Below you'll find 7 point defects in crystals that contain antimony with their change in volume per atom and distance to the site's neighbours. These are calculated values. The method was PBE, run in VASP.

```
crystal     crystal structure                      defect  change in volume (%)  mean distance to neighbours (Å)
Al3SbAs2                 P3m1                    16.7% Se                 -0.86                             2.58
Al4GaSb4As                 Cm  Pb-doped, cell of 30 atoms                  2.69                             2.92
AlGaIn2Sb4               P3m1  Zn-doped, cell of 32 atoms                 -1.80                             2.66
CaZn2Sb2                P-3m1  Ga-doped, cell of 30 atoms                  0.67                             2.78
Al2Ga3Sb5               I-4m2                      10% Bi                  0.87                             2.75
Cu3SbSe4                I-42m                    8.33% Cd                  2.65                             2.67
GaSb                 wurtzite                    12.5% Te                  1.68                             2.80
```

The largest distance to the site's neighbours belongs to Pb-doped Al4GaSb4As, with 2.92 Å. The smallest belongs to Al3SbAs2 with 16.7% Se, with 2.58 Å. Crystals with a larger change in volume per atom mostly have a larger distance to the site's neighbours as well. It is a tendency, not a strict rule. Cu3SbSe4 with 8.33% Cd and Ga-doped CaZn2Sb2 go against this. Cu3SbSe4 with 8.33% Cd has the larger change in volume per atom, 2.65 % against 0.67 %. Yet its distance to the site's neighbours is smaller, 2.67 Å against 2.78 Å. Averaged over the 4 crystals that contain gallium, the distance to the site's neighbours is 2.78 Å. For the rest it is 2.68 Å.